Table of shear modulus, elastic constant C12 and Poisson's ratio for crystals that contain vanadium

This table covers 13 crystals that contain vanadium. For each crystal it gives the shear modulus, elastic constant C12 and Poisson's ratio. The values come from calculations with r2SCAN, run in the unnamed plane-wave code.

| crystal | structure | shear modulus (GPa) | C12 (GPa) | Poisson's ratio |
|---|---|---|---|---|
| TaVW2 | P4/mmm | 68.27 | 229.2 | 0.38 |
| ZrVC2 | P-6m2 | 74.53 | 215.4 | 0.34 |
| VFeSb | half-Heusler | 68.49 | 105.4 | 0.33 |
| V2W | cubic Laves | 100.61 | 177.0 | 0.32 |
| Ti2VPt | Heusler | 71.43 | 113.8 | 0.31 |
| V2FeW | Heusler | 121.57 | 138.9 | 0.29 |
| VRu3 | Cu3Au type | 145.96 | 235.7 | 0.29 |
| HfV3N4 | P4/mmm | 156.97 | 238.4 | 0.27 |
| VWC2 | P-6m2 | 200.10 | 212.8 | 0.26 |
| ZrTiVN3 | P3m1 | 168.31 | 146.6 | 0.25 |
| Nb2VCN2 | P-6m2 | 191.18 | 200.4 | 0.24 |
| Nb2V2Si4As3P | I4mm | 105.29 | 50.0 | 0.23 |
| Li2NbVO6 | R-3 | 111.22 | 58.8 | 0.21 |

In most cases, the crystal with the higher Poisson's ratio has the lower shear modulus. HfV3N4 and Nb2V2Si4As3P go against this tendency. The Poisson's ratio of HfV3N4 is higher, at 0.27 against 0.23. Yet its shear modulus is higher, at 156.97 GPa against 105.29 GPa.